Calculations with rev-vdW-DF2 in CP2K provided the mean nearest-neighbour distance and density of the 16 crystals that contain tellurium listed here. Unlike the other columns, the mean atomic mass requires no calculation beyond the formula.

```
crystal	structure	mean nearest-neighbour distance (Å)	density (g/cm³)	mean atomic mass (u)
Al2TeC	R3m	2.15	4.108	48.4
Pd2TeS3	Pc	2.31	5.974	72.8
Mo4Te5S3	P3m1	2.60	6.815	93.2
TaWTeSe3	P3m1	2.61	8.845	121.6
HfPt3Te4Se4	P3m1	2.63	8.749	132.5
PtTe	R-3m	2.66	11.162	161.3
NaZn2AlTe4	I-42m	2.70	4.480	86.4
WMoTe4	P-6m2	2.76	8.246	131.7
ZrHfTe2Se2	P2/m	2.76	6.644	113.8
PdPtTe4	P2_1/c	2.77	8.797	135.3
Ge4Bi3SbTe10	Pm	2.88	6.301	128.6
ZrGeTe	P4/nmm	2.89	7.254	97.2
Pt2SnSb2Te6	R3m	2.95	7.936	138.0
Sn4TeSe2S	Pmmm	3.01	5.696	99.1
Sn8Pb2Te8SeS	Cmmm	3.15	6.301	124.8
LaPbTe2	P4/mmm	3.27	7.065	150.3
```

In this set, Al2TeC has the lowest density, 4.108 g/cm³, and PtTe the highest, 11.162 g/cm³. Crystals with a higher density mostly have a higher mean atomic mass as well.

TaWTeSe3 does not follow this tendency: its density is higher than that of LaPbTe2 (8.845 g/cm³ compared with 7.065 g/cm³), yet its mean atomic mass is lower (121.6 u compared with 150.3 u). Despite heavier atoms, LaPbTe2 is less dense than TaWTeSe3. The reason is the larger volume per atom in LaPbTe2: 35.333 Å³, against 22.819 Å³. A mean density of 9.161 g/cm³ is found for the 4 crystals that contain platinum, against 6.477 g/cm³ for the remaining ones.